The table lists the effective electron mass, band gap, effective hole mass and electronic permittivity of 6 crystals that contain selenium, as calculated with r2SCAN in the unnamed plane-wave code.

```
crystal             electron mass (mₑ)  band gap (eV)  hole mass (mₑ)  electronic relative permittivity
CaSe (rock salt)                 0.398          2.518            0.43                             5.081
Be4Se3O (P-43m)                  0.389          2.063            0.47                             5.487
Mg6Se5S (P-62m)                  0.378          3.242            0.50                             5.665
GaPSe2S2 (C2)                    0.798          2.170            0.77                             5.745
Ge3Se4O2 (P1)                    0.393          1.663            1.17                             6.382
Cs3KNa4Se4 (P-43m)               0.319          1.964            1.95                             3.490
```

- In general, the effective hole mass is smaller where the band gap is larger.
- Mg6Se5S and CaSe go against this. Although the band gap of Mg6Se5S (3.242 eV) is larger than that of CaSe (2.518 eV), a larger effective hole mass is obtained for Mg6Se5S: 0.50 mₑ against 0.43 mₑ.
- Among the listed crystals, the band gap is largest for Mg6Se5S, at 3.242 eV, and smallest for Ge3Se4O2, at 1.663 eV.